## Crystals of space group C2/c: mean nearest-neighbour distance, Poisson's ratio and band gap

For 6 crystals of space group C2/c, the mean nearest-neighbour distance, Poisson's ratio and band gap were calculated with r2SCAN in the unnamed plane-wave code, and the results are collected below. Unlike the other columns, the mean atomic mass is not calculated but taken from the chemical formula.

\begin{tabular}{lrrrr}
\hline
crystal & mean nearest-neighbour distance (Å) & mean atomic mass (u) & Poisson's ratio & band gap (eV) \\
\hline
YNbO4 & 1.9518 & 41.0 & 0.32 & 4.15 \\
LaNbO4 & 1.9727 & 49.3 & 0.33 & 4.32 \\
Ga2GeO5 & 1.8167 & 36.5 & 0.32 & 3.35 \\
Sc2GeO5 & 1.8661 & 30.3 & 0.31 & 4.94 \\
Ca2In2O5 & 2.1478 & 43.3 & 0.31 & 1.67 \\
BaCuAgO2 & 2.0276 & 68.1 & 0.36 & 2.15 \\
\hline
\end{tabular}

Crystals with a higher Poisson's ratio tend to have a higher mean atomic mass as well. One exception is Ga2GeO5, which has a higher Poisson's ratio than Ca2In2O5 (0.32 against 0.31) but a lower mean atomic mass (36.5 u against 43.3 u).